## Electron affinity, ionisation energy and minimum direct gap across a set of films that contain silicon

The table lists the electron affinity, ionisation energy and minimum direct gap of 17 films that contain silicon, all calculated with PBEsol in Quantum ESPRESSO 7.5.

| crystal | crystal structure | film | electron affinity (eV) | ionisation energy (eV) | minimum direct gap (eV) |
|---|---|---|---|---|---|
| SiSn(0001) | P-6m2 | 20.9 Å, H-capped | 4.1 | 4.3 | 0.168 |
| SiPbC2(11-20) | P3m1 | 6.8 Å | 4.8 | 5.0 | 0.309 |
| SiN2(110) | Pa-3 | 6.3 Å | 5.1 | 5.5 | 0.585 |
| Si3GeH(010) | – | 13 Å, H-capped, H at the surface | 3.9 | 4.4 | 0.590 |
| Be3Si3SbP5(11-20) | – | 11 Å, Sb at the surface | 4.8 | 5.0 | 0.755 |
| Si5C(100) | I-4m2 | 3.6 Å, H-capped | 3.5 | 4.3 | 0.833 |
| Be3Si3AsP5(11-20) | – | 11 Å, As at the surface | 5.0 | 5.2 | 0.873 |
| ZrSiO4(110) | F-43m | 11.7 Å | 4.3 | 5.5 | 1.199 |
| Mg2Si(111) | antifluorite | 7.3 Å | 2.8 | 3.5 | 1.283 |
| SiGe4(100) | C2/m | 5.7 Å, H-capped | 3.3 | 4.9 | 1.687 |
| Si3Sn(11-20) | P3m1 | 6.0 Å, H-capped | 3.1 | 5.1 | 2.316 |
| SiSn3(11-20) | P3m1 | 4.4 Å, H-capped | 3.1 | 5.3 | 2.550 |
| Al4SiO8(001) | C2/m | 14.8 Å | 4.0 | 6.6 | 2.626 |
| SiGeO4(010) | Pc | 21.2 Å | 5.1 | 8.0 | 2.926 |
| TiSiO4(100) | Cmmm | 6.2 Å | 4.6 | 7.8 | 3.465 |
| Y2Si2O7(010) | P2_1/c | 5.4 Å | 2.5 | 6.2 | 3.772 |
| Cs2SiF6(110) | Fm-3m | 6.3 Å | 1.4 | 7.9 | 6.525 |

The minimum direct gap and the ionisation energy tend to rise together: crystals with a larger minimum direct gap mostly show a higher ionisation energy. An exception is SiGe4(100) against SiN2(110): SiGe4(100) has the larger minimum direct gap of the two (1.687 eV against 0.585 eV), yet its ionisation energy of 4.9 eV is lower than that of SiN2(110) (5.5 eV). Of all entries, Cs2SiF6(110) shows the largest minimum direct gap and SiSn(0001) the smallest, with 6.525 eV and 0.168 eV respectively.